Calculations with PBE, performed in VASP, provide the outward shift of the neighbours, defect formation energy and maximum shift of a host atom of the 11 point defects in crystals that contain platinum tabulated below.

| crystal | crystal structure | defect | mean outward shift of neighbours (Å) | defect formation energy (eV) | max. shift of a host atom (Å) |
|---|---|---|---|---|---|
| ScPt3 | Cu3Au type | Sc vacancy, cell of 31 atoms | −0.038 | 0.859 | 0.04 |
| Fe6NiPt | Fm-3m | Fe-on-Pt antisite, cell of 32 atoms | −0.037 | 0.881 | 0.04 |
| MgPtSb | half-Heusler | Pt vacancy, cell of 23 atoms | −0.028 | 1.922 | 0.07 |
| AlPt3 | I4/mcm | Al vacancy, cell of 31 atoms | −0.022 | 0.961 | 0.06 |
| NaLiPt4 | F-43m | Pt-on-Li antisite, cell of 24 atoms | −0.019 | 2.709 | 0.02 |
| PdPt2 | CdI2 type | Pt-on-Pd antisite, cell of 27 atoms | 0.001 | 0.076 | 0.01 |
| PdPtSi2 | P2_1/m | Si vacancy (site 1 of 2), cell of 31 atoms | 0.010 | 0.698 | 0.08 |
| CoPtO2 | R-3m | Pt vacancy, cell of 27 atoms | 0.064 | 1.637 | 0.06 |
| CaPt3O4 | Pm-3n | Pt-on-Ca antisite, cell of 32 atoms | 0.069 | 8.945 | 0.41 |
| LiMg2Pt | R-3m | Mg-on-Li antisite, +2% biaxial strain in the (111) plane, cell of 32 atoms | 0.071 | 0.359 | 0.08 |
| BaPt2S3 | P4_12_12 | Pt vacancy, cell of 23 atoms | 0.086 | 2.370 | 0.41 |

In general, the outward shift of the neighbours is larger where the maximum shift of a host atom is larger. The trend does not hold for all pairs. The maximum shift of a host atom of the Pt vacancy in MgPtSb is larger than that of the Pt-on-Pd antisite in PdPt2 (0.07 Å against 0.01 Å), but its outward shift of the neighbours is smaller (−0.028 Å against 0.001 Å).